**Crystals that contain cadmium and their minimum direct gaps**

For this table we took 6 crystals that contain cadmium and ran LDA calculations in FLEUR MaX-R8.1 to get their minimum direct gaps. The geometries came from an earlier relaxation with HSE06. We did not compute the mean atomic mass. We just read it off the chemical formula.

| crystal | minimum direct gap (eV) | mean atomic mass (u) |
|---|---|---|
| CdSe (zinc blende) | 0.27 | 95.69 |
| CdTe (wurtzite) | 0.43 | 120.00 |
| Cd2SnO4 (Pbam) | 0.51 | 58.22 |
| MgCdS2 (P3m1) | 1.71 | 50.21 |
| CdGeP2 (I-42d) | 0.62 | 61.75 |
| CdTiO3 (I4/mcm) | 1.72 | 41.65 |

As a tendency rather than a strict rule, the crystals with the higher mean atomic masses had the smaller minimum direct gaps. One exception was CdTe against CdSe. CdTe had the higher mean atomic mass (120.00 u against 95.69 u), yet its minimum direct gap was larger, 0.43 eV against 0.27 eV. Of all the crystals, CdTiO3 had the largest minimum direct gap, 1.72 eV, and CdSe had the smallest minimum direct gap, 0.27 eV.